Below are calculated values of shear modulus, mean nearest-neighbour distance and Debye temperature for 8 crystals of space group R-3m that contain chlorine. The calculations used PET-OMAD-S in UPET 0.3.1.

\begin{tabular}{lrrr}
\hline
crystal & shear modulus (GPa) & mean nearest-neighbour distance (Å) & elastic Debye temperature (K) \\
\hline
Ca2NCl & 41.0 & 2.541 & 467.59 \\
Sr2NCl & 30.7 & 2.717 & 318.26 \\
Ca2AsCl & 24.5 & 2.901 & 314.96 \\
Ca2PCl & 22.6 & 2.847 & 343.53 \\
Pb2NCl & 22.5 & 2.704 & 191.10 \\
Na4TlBrCl4 & 12.7 & 2.871 & 216.93 \\
K5Br2Cl3 & 8.8 & 3.162 & 201.20 \\
Cs2BrCl & 6.2 & 3.492 & 122.72 \\
\hline
\end{tabular}

Crystals with a higher shear modulus mostly have a smaller mean nearest-neighbour distance. The tendency has exceptions. Ca2AsCl has a higher shear modulus than Pb2NCl, at 24.5 GPa against 22.5 GPa. Yet its mean nearest-neighbour distance is larger, at 2.901 Å against 2.704 Å. The mean nearest-neighbour distance is largest for Cs2BrCl, with 3.492 Å. It is smallest for Ca2NCl, with 2.541 Å. In the series Ca2NCl 2.541 Å, Ca2PCl 2.847 Å, Ca2AsCl 2.901 Å, one element moves down its group of the periodic table. The mean nearest-neighbour distance rises at each step.